Here we give the band gaps of 14 crystals that contain indium. The values come from B3LYP calculations in VASP. Before these calculations, all structures had been relaxed with PBEsol. The mean atomic mass is not a calculated result. It follows from the formula.

```
crystal	structure	band gap (eV)	mean atomic mass (u)
GaInN2	P3m1	1.83	53.1
Sc2GaInN4	P2/m	3.21	41.3
In2SbP	P-4m2	0.73	95.6
InBN2	P-4m2	2.47	38.4
Sc5In3N8	Cmm2	2.99	42.6
KIn3Sb2Te2	P-4m2	1.09	110.3
La2ScInO6	Fm-3m	4.32	53.4
Al3InP4	P-43m	3.05	40.0
NaInF4	R-3m	6.63	35.6
In2O3	R-3c	3.04	55.5
ScInN2	C2/m	3.00	46.9
GaIn2Cu3O6	C2/m	2.26	48.8
VInO4	I4_1/a	3.36	38.3
AlIn2P3	P3m1	2.45	58.3
```

The band gap is largest for NaInF4 (6.63 eV) and smallest for In2SbP (0.73 eV). In most cases, a crystal with a higher mean atomic mass has a smaller band gap. This is a tendency, not a law. Among the departures from this tendency is La2ScInO6. Its mean atomic mass of 53.4 u exceeds the 38.4 u of InBN2, whereas its band gap (4.32 eV) is larger than the 2.47 eV found for InBN2.

A calculated result does not mean the crystal can be made. Some of the crystals here are known only on paper.